## Comparison of ionisation energy and minimum direct gap across films with (110) faces that contain carbon

Calculations with HSE06@PBE in GPAW 26.7.0 were carried out for 7 films with (110) faces that contain carbon, and the resulting ionisation energy and minimum direct gap are tabulated below. Prior to these calculations, each crystal structure was relaxed with PBE.

```
crystal       crystal structure              film  ionisation energy (eV)  minimum direct gap (eV)
Si3GeC2(110)             C222_1             9.1 Å                    4.93                     1.36
NaC(110)               I4_1/acd             9.6 Å                    5.83                     4.57
GeSiC2(110)               I-42d   6.4 Å, H-capped                    5.49                     3.51
SnC(110)            zinc blende   5.4 Å, H-capped                    5.17                     3.29
SiC(110)            zinc blende  15.4 Å, H-capped                    5.65                     2.64
SiSnC2(110)               I-42d            10.1 Å                    5.61                     1.36
HfC(110)            zinc blende             7.1 Å                    3.73                     1.06
```

Of the crystals listed, NaC(110) has the largest minimum direct gap (4.57 eV), while HfC(110) has the smallest minimum direct gap (1.06 eV). Crystals with a higher ionisation energy are generally found to have a larger minimum direct gap as well, although the trend is not followed in every case. The trend does not hold for SiC(110) and GeSiC2(110): although SiC(110) has the higher ionisation energy of the two (5.65 eV against 5.49 eV), its minimum direct gap of 2.64 eV is smaller than the 3.51 eV of GeSiC2(110). Another case of this kind is found when SiSnC2(110) is compared with SnC(110). The higher ionisation energy belongs to SiSnC2(110) (5.61 eV versus 5.17 eV), but a minimum direct gap of 1.36 eV is obtained for it, which is smaller than the 3.29 eV of SnC(110).